## Formation energy and mean nearest-neighbour distance of crystals of three elements

The table below lists formation energy and mean nearest-neighbour distance for 13 crystals of three elements. All values were calculated with BLYP in VASP.

| crystal | structure | formation energy (eV/atom) | mean nearest-neighbour distance (Å) |
|---|---|---|---|
| ZrNbFe2 | Amm2 | −0.081 | 2.62 |
| ZrSiC2 | R3m | −0.129 | 2.00 |
| V2CrFe | Heusler | −0.160 | 2.52 |
| Al10WMo | P321 | −0.206 | 2.78 |
| HfW2N | Cmmm | −0.309 | 2.19 |
| ZrNbNi2 | Pm | −0.321 | 2.62 |
| HfMo2N | Cmmm | −0.426 | 2.18 |
| Ti3Ru2W | P4/mmm | −0.513 | 2.72 |
| Li9Bi2Sb | Immm | −0.615 | 2.89 |
| Zr2CN | R3m | −1.070 | 2.19 |
| Hf3NbN4 | Pmmm | −1.487 | 2.25 |
| YSc4N5 | I4/mmm | −1.869 | 2.25 |
| YAlO3 | Cc | −3.481 | 1.85 |

In this set, the mean nearest-neighbour distance doesn't follow the formation energy in any clear direction. For mean nearest-neighbour distance, Li9Bi2Sb is at the top with 2.89 Å. YAlO3 is at the bottom with 1.85 Å.